Crystals of space group Pm-3m that contain germanium compared by bulk modulus, longitudinal speed of sound, Poisson's ratio and heat capacity at 300 K

VASP 6.6.1 calculations at the PBEsol level gave the bulk modulus, longitudinal speed of sound, Poisson's ratio and heat capacity at 300 K of the 7 crystals of space group Pm-3m that contain germanium listed here.

```
crystal   bulk modulus (GPa)  longitudinal speed of sound (km/s)  Poisson's ratio  isobaric heat capacity at 300 K (J/(K·mol of atoms))
Mg8Si3Ge                  56                                7.06           0.1879                                                    23
Mg8SiGe3                  54                                6.26           0.1852                                                    23
Ca3GeN                    60                                5.99           0.2245                                                    24
Mg8Ge3Sn                  51                                5.56           0.1989                                                    24
Mg8Ge3Pb                  49                                5.11           0.1977                                                    24
Mg8GeSn3                  46                                4.89           0.2368                                                    24
Mg8GePb3                  42                                3.98           0.2370                                                    24
```

Longitudinal speed of sound and Poisson's ratio mostly move in opposite directions here. One exception: Ca3GeN has a higher longitudinal speed of sound than Mg8Ge3Pb (5.99 km/s against 5.11 km/s), while its Poisson's ratio is higher (0.2245 against 0.1977). The highest Poisson's ratio belongs to Mg8GePb3, the lowest to Mg8SiGe3.